GPAW calculations at the LDA level provide the minimum direct gap and density listed here for 13 crystals that contain gallium. No calculation is involved in the mean atomic mass, which is taken from the formula.

| crystal | structure | minimum direct gap (eV) | mean atomic mass (u) | density (g/cm³) |
|---|---|---|---|---|
| GaH2N | P3m1 | 3.44 | 21 | 3.6 |
| GaN | P4_2/mnm | 1.97 | 42 | 5.8 |
| Al2GaAsP2 | Imm2 | 1.53 | 43 | 3.5 |
| Ga2S3 | I4_1md | 2.42 | 47 | 3.3 |
| Ga2InN3 | I-4m2 | 0.81 | 49 | 6.5 |
| GaS | R-3m | 1.43 | 51 | 4.1 |
| Ga2CdS4 | spinel | 1.66 | 54 | 4.6 |
| AlGa2As2P | I-4m2 | 1.29 | 58 | 4.5 |
| Ga3As2P | I-4m2 | 0.85 | 65 | 5.0 |
| Al2GaSb2P | P3m1 | 0.18 | 66 | 4.4 |
| Ga3AlAs4 | Cm | 0.65 | 67 | 5.0 |
| Ga2HgSe4 | I-4 | 0.90 | 94 | 6.4 |
| GaCuTe2 | I-42d | 0.43 | 97 | 6.2 |

Mean atomic mass and minimum direct gap tend to move in opposite directions here: a larger minimum direct gap mostly comes with a lower mean atomic mass. One exception is AlGa2As2P: its minimum direct gap is larger than that of Ga2InN3 (1.29 eV against 0.81 eV), yet its mean atomic mass is higher (58 u against 49 u).